Calculated here with GFN1-xTB in tblite: longitudinal speed of sound, lattice parameter b and Debye temperature of 8 crystals of space group P1 that contain arsenic, one row per crystal. The mean atomic mass is not a calculated result but follows directly from the formula.

| crystal | longitudinal speed of sound (km/s) | b (Å) | elastic Debye temperature (K) | mean atomic mass (u) |
|---|---|---|---|---|
| AlGa2As2P | 4.280 | 6.943 | 284 | 57.87 |
| AlGaInAs3 | 3.645 | 6.998 | 236 | 72.72 |
| Al2GaAs2P | 5.309 | 6.867 | 338 | 50.75 |
| Al3Ga3AsP5 | 5.829 | 6.855 | 391 | 43.33 |
| Al3Ga2InAs3P3 | 4.990 | 7.990 | 305 | 54.41 |
| Al2Ga4As5P | 4.787 | 6.934 | 310 | 61.54 |
| AlGa4InAs3P3 | 4.941 | 6.972 | 311 | 61.53 |
| Al3Ga4As7 | 4.667 | 6.964 | 294 | 63.16 |

The highest longitudinal speed of sound in the table belongs to Al3Ga3AsP5 (5.829 km/s), the lowest longitudinal speed of sound to AlGaInAs3 (3.645 km/s). Set side by side, longitudinal speed of sound and Debye temperature mostly move in the same direction, a higher longitudinal speed of sound going with a higher Debye temperature. Compared with Al2Ga4As5P, Al3Ga2InAs3P3 has a higher longitudinal speed of sound, 4.990 km/s against 4.787 km/s, and nevertheless a lower Debye temperature, 305 K against 310 K.